## Crystals that contain silicon, with computed bulk modulus and longitudinal speed of sound

The table below lists the bulk modulus and longitudinal speed of sound of 14 crystals that contain silicon, as calculated with PET-OMat-S in UPET.

| crystal | bulk modulus (GPa) | longitudinal speed of sound (km/s) |
|---|---|---|
| Si3Ge3Sn2 (Cm) | 57 | 4.86 |
| HfTiSiGe (Pm) | 137 | 5.42 |
| Ti5Nb2NiSi8 (Pm) | 135 | 6.44 |
| Si5PbN8 (Pm) | 149 | 7.58 |
| Si3Ge3N8 (C2) | 216 | 9.15 |
| Co3Pt2Si10 (I4/mmm) | 145 | 5.62 |
| Mg3ZnSi4N8 (P1) | 171 | 9.52 |
| Si2GeSn5 (Cm) | 44 | 4.06 |
| TiMoSi2 (P-6m2) | 160 | 6.90 |
| Ni3IrSi3Ge (Pm) | 167 | 5.60 |
| SiGe4SnN8 (R3m) | 209 | 8.16 |
| Si3Ge2SnC2 (P3m1) | 93 | 6.21 |
| CoNi3RuSi10 (Imm2) | 156 | 6.55 |
| HfTiSi2Ge2 (P2) | 121 | 5.64 |

On the whole, a higher bulk modulus is accompanied by a higher longitudinal speed of sound, though some exceptions occur. The trend does not hold for Ni3IrSi3Ge and Ti5Nb2NiSi8: although Ni3IrSi3Ge has the higher bulk modulus of the two (167 GPa against 135 GPa), its longitudinal speed of sound of 5.60 km/s is lower than the 6.44 km/s of Ti5Nb2NiSi8.

A further exception is given by HfTiSiGe and Si3Ge2SnC2: HfTiSiGe has the higher bulk modulus (137 GPa against 93 GPa), yet its longitudinal speed of sound of 5.42 km/s is lower than the 6.21 km/s found for Si3Ge2SnC2. The highest bulk modulus in the table is found for Si3Ge3N8, at 216 GPa, and the lowest bulk modulus for Si2GeSn5, at 44 GPa.